The following table summarizes the lattice parameter a and density calculated for 8 crystals of the CsCl type that contain lead, where every calculation used PET-OMat-S in UPET.

| crystal | a (Å) | density (g/cm³) |
|---|---|---|
| HfPb | 3.633 | 13.36 |
| PbO | 3.210 | 11.21 |
| InPb | 3.914 | 8.92 |
| LiPb | 3.567 | 7.84 |
| NaPb | 3.858 | 6.66 |
| ThPb | 3.943 | 11.90 |
| AgPb | 3.660 | 10.68 |
| ZrPb | 3.642 | 10.26 |

The lattice parameter a is largest for ThPb (3.943 Å) and smallest for PbO (3.210 Å). Comparing the density with the lattice parameter a, we find no clear trend in this table.